The table below lists the shear modulus, formation energy and Poisson's ratio of 19 crystals of 5 elements, and every value in it was calculated with MACE-MPA-0 in MACE.

```
crystal,structure,shear modulus (GPa),formation energy (eV/atom),Poisson's ratio
In2Co3Cu3Ag3Pd,P3m1,28.1,0.1774,0.3609
AlGaIn2Sb3As,Amm2,21.2,-0.1680,0.3025
CdCu2SiTe3Se,Cm,19.0,-0.2476,0.3228
Al12BiSb4AsP6,Cm,28.9,-0.3293,0.3194
CdCu2SnSe2S2,Fmm2,18.9,-0.3984,0.3456
Al2Ga2InAs2P3,Cm,37.9,-0.4267,0.2942
CdCuAgSiS4,I-4,19.8,-0.4847,0.3529
Y2Re4Si2BC,C2/m,63.3,-0.5005,0.3401
Al3B3SbP2N3,P31m,55.0,-0.5461,0.2686
Y2Sc2AlInSb6,P2/m,26.9,-0.5651,0.2898
Y2Sc2AlInAs6,P2/m,32.9,-0.8749,0.3120
Sc3CuTeSeS3,P-6,4.7,-1.1130,0.4387
NaTiSnBiO6,R3,66.0,-2.1216,0.2736
BaNaTiBiO6,F-43m,74.2,-2.1837,0.2550
LaScAlBiO6,R3,49.5,-2.8108,0.3373
LaTiAlPbO6,P4/nmm,100.8,-2.9184,0.2684
Hf2Ti4SiGeO16,I222,58.1,-3.0719,0.3513
BaSrHfNbO6,Pmmm,78.5,-3.1941,0.2846
Ba4Zr2HfTiO12,I4/mmm,90.7,-3.3685,0.2558
```

As a rule of thumb for this table, a higher shear modulus mostly comes with a lower formation energy, even if not every pair of crystals follows it. We should not expect the rule to hold for every pair. For Al12BiSb4AsP6 and Sc3CuTeSeS3, the shear modulus values are 28.9 GPa and 4.7 GPa, so Al12BiSb4AsP6 has the higher one, but the formation energy values are −0.3293 eV/atom and −1.1130 eV/atom, and the formation energy of Al12BiSb4AsP6 is higher.

A second exception comes from In2Co3Cu3Ag3Pd and CdCu2SnSe2S2. Of the two, In2Co3Cu3Ag3Pd has the higher shear modulus, 28.1 GPa against 18.9 GPa, yet its formation energy of 0.1774 eV/atom is higher than the −0.3984 eV/atom of CdCu2SnSe2S2. It can also help to split the table into groups. The 7 crystals that contain oxygen have a mean formation energy of −2.8099 eV/atom, while the rest have a mean of −0.4564 eV/atom. Reading down the column, we find that the formation energy is highest for In2Co3Cu3Ag3Pd, at 0.1774 eV/atom, and lowest for Ba4Zr2HfTiO12, at −3.3685 eV/atom.